**Computed minimum direct gap and energy above the bulk for a set of sheets that contain tungsten**

For each of 8 sheets that contain tungsten, the minimum direct gap and energy above the bulk given in the table were obtained from PBE+D3(BJ) calculations carried out with GPAW 26.7.0.

```
crystal            form  minimum direct gap (eV)  energy above the bulk (J/m²)
WMo3Se4S4      2 layers                      1.1                         0.619
WMoTe3S        2 layers                      0.8                         0.603
W2TeSe3    single layer                      1.5                         0.588
WMo2Se6        2 layers                      1.4                         0.582
WMo2Se2S4      2 layers                      1.5                         0.566
W2SeS3     single layer                      1.8                         0.557
WS2        single layer                      1.9                         0.549
ZnWO4      single layer                      3.7                         0.359
```

Of all entries, WMo3Se4S4 has the highest energy above the bulk and ZnWO4 the lowest energy above the bulk, at 0.619 J/m² and 0.359 J/m² respectively. The data suggest an inverse tendency: where the energy above the bulk is higher, the minimum direct gap is usually smaller. An exception is WMo3Se4S4. Its energy above the bulk (0.619 J/m²) is higher than that of WMoTe3S (0.603 J/m²), yet its minimum direct gap, 1.1 eV, is larger than the 0.8 eV of WMoTe3S. The mean energy above the bulk is 0.593 J/m² for the 4 entries that contain molybdenum and 0.513 J/m² for all other entries.